### Computed work function and density of states near the Fermi level of films that contain aluminium

The table below contains 14 films that contain aluminium. For each of them it gives the work function and density of states near the Fermi level, which were calculated with PW91 using GPAW. Structural relaxation was done beforehand with PBEsol, and the values here were calculated on those structures.

| crystal | crystal structure | film | work function (eV) | DOS within 0.2 eV of the Fermi level (states/eV per atom) |
|---|---|---|---|---|
| AlNi(110) | – | 8 Å, Al at the surface | 4.741 | 0.523 |
| Al2CoCu(110) | P4/mmm | 4.0 Å | 4.531 | 0.659 |
| Li9Al4(001) | P-1 | 5.1 Å | 2.618 | 0.326 |
| Al3In2(110) | – | 7 Å, In at the surface | 3.933 | 0.505 |
| Y2Al3As2(001) | – | 14 Å, As at the surface | 3.625 | 0.337 |
| Al2RhRu(110) | P4/mmm | 8.4 Å | 4.747 | 0.609 |
| AlNi2Pt(110) | – | 8 Å, Pt at the surface | 5.144 | 0.784 |
| Y2Al3AsP(001) | – | 14 Å, P at the surface | 3.497 | 0.334 |
| AlAu2(001) | I4/mmm | 4.4 Å | 4.345 | 0.363 |
| Al2Cu(010) | Cmmm | 5.8 Å | 4.436 | 0.359 |
| Al3Ag2(110) | – | 7 Å, Ag at the surface | 4.425 | 0.345 |
| Al4Cu(110) | Immm | 9.0 Å | 3.954 | 0.394 |
| Al2CoNi(100) | P2_1 | 13.7 Å | 4.569 | 0.645 |
| Al3Fe2(110) | – | 7 Å, Fe at the surface | 4.797 | 0.934 |

The density of states near the Fermi level and the work function tend to go together in this table: a higher density of states near the Fermi level usually comes with a larger work function. Compare Al3In2(110) with Al2Cu(010). Although Al3In2(110) has the higher density of states near the Fermi level (0.505 states/eV per atom, against 0.359 states/eV per atom for Al2Cu(010)), its work function of 3.933 eV is smaller than the 4.436 eV of Al2Cu(010).

Al2CoCu(110) and AlNi(110) also go against the tendency. Of the two, Al2CoCu(110) has the higher density of states near the Fermi level (0.659 states/eV per atom versus 0.523 states/eV per atom), and still its work function is smaller, with 4.531 eV for Al2CoCu(110) against 4.741 eV for AlNi(110). The largest work function in the table belongs to AlNi2Pt(110), at 5.144 eV. The smallest belongs to Li9Al4(001), at 2.618 eV. The 3 crystals that contain nickel have a mean work function of 4.818 eV, and the others one of 4.083 eV.